# Calculated density of states near the Fermi level and outward shift of the neighbours for germanium vacancies

Density of states near the Fermi level and outward shift of the neighbours of 9 germanium vacancies, from LDA calculations in CP2K.

\begin{tabular}{lrrrr}
\hline
crystal & crystal structure & defect & DOS within 0.4 eV of the Fermi level (states/eV per atom) & mean outward shift of neighbours (Å) \\
\hline
Ge3Sn & P-4m2 & Ge vacancy (next to 2 Ge and 2 Sn), cell of 31 atoms & 0.2 & -0.37 \\
GaGe3BiTe6 & R3m & Ge vacancy (site 2 of 3), cell of 32 atoms & 0.4 & -0.04 \\
ZrGeSb & P4/nmm & Ge vacancy, cell of 23 atoms & 0.4 & 0.00 \\
SiGeSn & P3m1 & Ge vacancy (next to 4 Sn), cell of 23 atoms & 0.3 & -0.32 \\
Ge & Pm-3m & Ge vacancy, cell of 31 atoms & 0.4 & 0.07 \\
Si4Ge5Sn & R3m & Ge vacancy (site 4 of 5), cell of 29 atoms & 0.2 & -0.60 \\
Si2GeSnC2 & Cm & Ge vacancy, cell of 35 atoms & 0.1 & -0.23 \\
Ge9Sn & R3m & Ge vacancy (site 8 of 9), cell of 29 atoms & 0.2 & -0.33 \\
GeSn3 & P2/m & Ge vacancy, cell of 31 atoms & 0.2 & -0.52 \\
\hline
\end{tabular}

Mostly, a crystal with a higher density of states near the Fermi level also has a larger outward shift of the neighbours. The Ge vacancy in Ge3Sn and the Ge vacancy in Si2GeSnC2 go against this. The Ge vacancy in Ge3Sn has the higher density of states near the Fermi level (0.2 states/eV per atom against 0.1 states/eV per atom) but a smaller outward shift of the neighbours (−0.37 Å against −0.23 Å). For the 6 crystals that contain tin, the mean outward shift of the neighbours is −0.40 Å, compared with 0.01 Å for the rest.